The band gaps of 9 crystals of space group P3m1 were computed in VASP at the HSEsol level and are listed here. The crystal structures were relaxed beforehand with r2SCAN. The mean atomic mass is not a calculated result but follows from the formula.

```
crystal	mean atomic mass (u)	band gap (eV)
Mg4TiSiO8	21.5	6.2
AlGaBN3	24.9	4.1
ScAlBN3	20.8	3.8
Al2Ga3InP6	47.0	1.8
Zn5CdTe5S	92.4	1.0
Ge5C	62.5	0.0
Ga3AsPN	54.8	0.0
In2SbP	95.6	0.0
Ga2SbN	68.8	0.0
```

Of the crystals listed, 3 contain aluminium. Their mean band gap is 3.2 eV, while that of the others is 1.2 eV. Crystals with a larger band gap mostly have a lower mean atomic mass. Compare Zn5CdTe5S with Ga3AsPN: the band gap is 1.0 eV against 0.0 eV, while the mean atomic mass is 92.4 u against 54.8 u, so Zn5CdTe5S has the higher mean atomic mass despite the larger band gap.